For 9 crystals that contain chromium we calculated the degree of spin polarisation near the Fermi level and net spin moment per atom with PBE, using FLEUR. The results are collected in the table below. All calculations were carried out on structures relaxed beforehand with PBEsol. The mean atomic mass given in the table is derived from the composition alone and is not a result of the calculations.

| crystal | structure | degree of spin polarisation (%) | net moment per atom (μB) | mean atomic mass (u) |
|---|---|---|---|---|
| Zr2CrN | P6_3/mmc | 0.2 | 0.489 | 62.11 |
| NbCrN2 | P4/mmm | 1.8 | 0.560 | 43.23 |
| Nb2CrFe | P4/mmm | 17.9 | 0.074 | 73.41 |
| HfTiCrN3 | Imm2 | 18.8 | 0.326 | 53.40 |
| CrNiTe2 | P-3m1 | 35.9 | 0.658 | 91.47 |
| NbCr4N5 | Immm | 40.9 | 0.976 | 37.09 |
| HfCr2CN2 | I4/mmm | 60.9 | 0.835 | 53.75 |
| CrFeTe2 | P-3m1 | 74.7 | 1.007 | 90.76 |
| CrSb2 | Pnnm | 93.6 | 0.667 | 98.51 |

Of the crystals considered, CrFeTe2 has the largest net spin moment per atom, at 1.007 μB, whereas Nb2CrFe, at 0.074 μB, has the smallest. Broadly speaking, the net spin moment per atom follows the degree of spin polarisation near the Fermi level: where one is higher, the other is usually larger. Nb2CrFe and Zr2CrN depart from this pattern: with 17.9 % against 0.2 %, Nb2CrFe has the higher degree of spin polarisation near the Fermi level, yet its net spin moment per atom of 0.074 μB is smaller than the 0.489 μB found for Zr2CrN. The same holds for HfTiCrN3 relative to NbCrN2. Although the degree of spin polarisation near the Fermi level of HfTiCrN3 (18.8 %) is higher than that of NbCrN2 (1.8 %), the net spin moment per atom of HfTiCrN3 (0.326 μB) is smaller than that of NbCrN2 (0.560 μB).